### Volume per atom, maximum zone-centre phonon frequency without LO shift and formation energy across crystals of space group P-6m2

For 9 crystals of space group P-6m2, PBE calculations in SIESTA yield the volume per atom, maximum zone-centre phonon frequency without LO shift and formation energy shown in the table.

| crystal | volume per atom (Å³) | max. phonon at Γ, no LO shift (cm⁻¹) | formation energy (eV/atom) |
|---|---|---|---|
| Ba2Ag2SeC | 25.622 | 190.96 | -0.14 |
| Tl3Br2Cl | 37.678 | 133.93 | -1.05 |
| Ti6ZnSn | 17.256 | 276.20 | -0.22 |
| CdCu2Sn | 19.365 | 252.22 | 0.16 |
| LiNi6P4 | 11.963 | 420.66 | -0.54 |
| NbMoN2 | 10.593 | 563.84 | -0.80 |
| MgCuO2 | 11.384 | 515.25 | -1.59 |
| Ni2CuSn | 15.618 | 302.27 | 0.24 |
| NbAlW | 16.963 | 265.02 | 0.15 |

In general, where the volume per atom is larger, the maximum zone-centre phonon frequency without LO shift is lower. The trend fails for Ti6ZnSn against NbAlW: Ti6ZnSn leads in volume per atom (17.256 Å³ against 16.963 Å³), but its maximum zone-centre phonon frequency without LO shift is higher (276.20 cm⁻¹ against 265.02 cm⁻¹). The maximum zone-centre phonon frequency without LO shift ranges from 133.93 cm⁻¹ for Tl3Br2Cl up to 563.84 cm⁻¹ for NbMoN2.